### Crystals that contain scandium, calculated density and mean nearest-neighbour distance

Values of density and mean nearest-neighbour distance for 12 crystals that contain scandium follow. They were calculated with PET-OMat-S in UPET 0.3.1. The mean atomic mass is not calculated but follows from the formula.

| crystal | mean atomic mass (u) | density (g/cm³) | mean nearest-neighbour distance (Å) |
|---|---|---|---|
| LaScIr4 (F-43m) | 158.79 | 14.5 | 2.831 |
| ScTa2V (Pmm2) | 114.45 | 10.4 | 2.800 |
| Sc2Ge2Te4Se (Cm) | 91.62 | 5.3 | 2.776 |
| ScGe2Sb3Se8 (C222) | 84.80 | 5.4 | 2.779 |
| ScHfNi4 (F-43m) | 76.37 | 9.3 | 2.577 |
| ScZrInC (P-6m2) | 65.75 | 5.9 | 2.526 |
| KScPb2O6 (Amm2) | 59.44 | 6.2 | 2.178 |
| LuScAlN3 (I4mm) | 48.15 | 7.0 | 2.086 |
| YSc2GaN4 (Pmmm) | 38.07 | 5.3 | 2.226 |
| Sc4Ga3BN8 (Pm) | 31.99 | 4.3 | 1.909 |
| ScAlFe2O6 (R3) | 27.96 | 4.4 | 1.961 |
| Sc3AlN4 (I4/mmm) | 27.23 | 4.2 | 2.163 |

Where the mean atomic mass is higher, the density is mostly higher as well. Compared with LuScAlN3, Sc2Ge2Te4Se has the higher mean atomic mass (91.62 u against 48.15 u), yet its density of 5.3 g/cm³ is lower than the 7.0 g/cm³ of LuScAlN3. The volume per atom of Sc2Ge2Te4Se is 28.60 Å³, against 11.44 Å³ for LuScAlN3. This is why Sc2Ge2Te4Se is less dense than LuScAlN3 despite its heavier atoms. LaScIr4 has the highest density (14.5 g/cm³), Sc3AlN4 the lowest density (4.2 g/cm³).